### Calculated volume per atom, band gap and density for crystals of space group Amm2

Calculated with vdW-DF-cx in SIESTA: volume per atom, band gap and density of 11 crystals of space group Amm2.

```json
[
  {"crystal": "Li4PC2N3", "volume per atom (Å³)": 15.2, "band gap (eV)": 2.27, "density (g/cm³)": 1.4},
  {"crystal": "Cs2Y2Hg2Se5S", "volume per atom (Å³)": 29.7, "band gap (eV)": 1.60, "density (g/cm³)": 5.9},
  {"crystal": "Li4Si2PN3", "volume per atom (Å³)": 17.2, "band gap (eV)": 0.50, "density (g/cm³)": 1.5},
  {"crystal": "Ga3InAsP3", "volume per atom (Å³)": 22.8, "band gap (eV)": 0.42, "density (g/cm³)": 4.5},
  {"crystal": "In4AsP3", "volume per atom (Å³)": 26.9, "band gap (eV)": 0.23, "density (g/cm³)": 4.8},
  {"crystal": "HfWSi4", "volume per atom (Å³)": 15.1, "band gap (eV)": 0.00, "density (g/cm³)": 8.7},
  {"crystal": "Ti2AlCo2Ir", "volume per atom (Å³)": 13.3, "band gap (eV)": 0.00, "density (g/cm³)": 9.0},
  {"crystal": "Ga4Sb3P", "volume per atom (Å³)": 27.3, "band gap (eV)": 0.00, "density (g/cm³)": 5.1},
  {"crystal": "In4Sb3P", "volume per atom (Å³)": 33.1, "band gap (eV)": 0.00, "density (g/cm³)": 5.4},
  {"crystal": "TaSbS5", "volume per atom (Å³)": 27.0, "band gap (eV)": 0.00, "density (g/cm³)": 4.1},
  {"crystal": "WMoSe6", "volume per atom (Å³)": 23.9, "band gap (eV)": 0.00, "density (g/cm³)": 6.5}
]
```

In this table, volume per atom and density show no clear relation. For reference: density equals mean atomic mass over volume per atom, times 1.6605 to convert u/Å³ to g/cm³. Mean volume per atom: 29.1 Å³ for the 3 crystals that contain antimony, 20.5 Å³ for the others.